## Computed distance to the site's neighbours and change in volume per atom, point defects in crystals that contain arsenic

The table lists the distance to the site's neighbours and change in volume per atom of 11 point defects in crystals that contain arsenic, calculated with PET-OMAD-S in UPET.

| crystal | crystal structure | defect | mean distance to neighbours (Å) | change in volume (%) |
|---|---|---|---|---|
| Al2Ga3SbAs4 | R3m | 8.33% Se | 2.57 | 0.2 |
| SrPd2As2 | I4/mmm | Y-doped, cell of 25 atoms | 3.29 | −1.4 |
| Al3GaAs2P2 | Pm | 12.5% Si | 2.40 | 0.3 |
| SrCuAs | P6_3/mmc | 4.17% Sn | 2.53 | 0.8 |
| GaIn3AsP3 | Pmm2 | 16.7% Cd | 2.54 | −0.4 |
| TiAlPdAs | Pmn2_1 | 12.5% Zn | 2.84 | 0.3 |
| ZrAs | P6_3/mmc | Sn-doped, cell of 32 atoms | 2.89 | 1.2 |
| AlAs | rock salt | Si-doped, cell of 32 atoms | 2.58 | −0.3 |
| GaIn2As3 | P3m1 | 5.56% Ge | 2.48 | 0.1 |
| ZrAs2 | Pnma | P-doped, cell of 24 atoms | 2.81 | −0.7 |
| Nb4AsP3 | Cm | Si-doped, +1% biaxial strain in the (001) plane, cell of 24 atoms | 2.56 | 0.4 |

At 3.29 Å, the distance to the site's neighbours of Y-doped SrPd2As2 is the largest in the table. At 2.40 Å, that of Al3GaAs2P2 with 12.5% Si is the smallest. Knowing the change in volume per atom of a crystal in this table says little about its distance to the site's neighbours. The mean distance to the site's neighbours is 2.50 Å among the 4 crystals that contain gallium and 2.79 Å among the others.